The table lists the density and volume per atom of 9 crystals of three elements, calculated with SevenNet-l3i5 in SevenNet 0.13.0. Unlike the other values, the mean atomic mass was not calculated but taken from the formula.

| crystal | mean atomic mass (u) | density (g/cm³) | volume per atom (Å³) |
|---|---|---|---|
| Al4AsP3 (Amm2) | 34.5 | 2.68 | 21.387 |
| Ca4Sb2O (I4/mmm) | 60.0 | 3.84 | 25.936 |
| Mg4ZnO5 (I4/mmm) | 24.3 | 4.13 | 9.762 |
| CuScO2 (R3m) | 35.1 | 4.50 | 12.972 |
| MgScZn2 (Heusler) | 50.0 | 4.63 | 17.928 |
| GaIn3Sb4 (Amm2) | 112.7 | 5.34 | 35.007 |
| Ca3La3Pb2 (R-3m) | 118.9 | 5.93 | 33.301 |
| GaCu6Pb (Pmm2) | 82.3 | 9.52 | 14.347 |
| HfGa6W (C2/m) | 97.6 | 10.03 | 16.150 |

The density and the mean atomic mass tend to rise together, with a higher density usually accompanied by a higher mean atomic mass. An exception is seen for CuScO2 and Ca4Sb2O: CuScO2 has the higher density of the two (4.50 g/cm³ against 3.84 g/cm³), yet its mean atomic mass is lower (35.1 u against 60.0 u). Ca4Sb2O is less dense than CuScO2 although its atoms are heavier. This is because they take up more room, 25.936 Å³ per atom against 12.972 Å³, and density is mean atomic mass divided by volume per atom.